# Density and lattice parameter a of crystals of space group Pmm2 that contain carbon, calculated values

Using SevenNet-0 in SevenNet 0.13.0, we calculated the density and lattice parameter a of 12 crystals of space group Pmm2 that contain carbon, which the table below summarizes. Unlike the other columns, the mean atomic mass is derived from the formula rather than calculated.

```
crystal,density (g/cm³),mean atomic mass (u),a (Å)
VW2MoC4,11.4,70.33,2.91
SiC,3.1,20.05,2.90
TaNbCN,10.9,74.97,2.88
RuW2MoC4,12.1,76.59,2.93
TaCrCN,10.9,64.74,2.77
ZrSi4Ge4SnC2,4.6,53.07,3.39
WMo3C4,10.2,64.97,2.83
TaW2MoC4,13.2,86.58,2.97
TaMoCN,11.5,75.73,2.91
TaWCN,14.7,97.70,2.92
Si11C,2.4,26.75,3.69
WMoC2,12.0,75.95,2.84
```

In this table, the mean atomic mass and the lattice parameter a vary largely independently of each other. Of the crystals in the table, Si11C has the largest lattice parameter a (3.69 Å) and TaCrCN the smallest lattice parameter a (2.77 Å).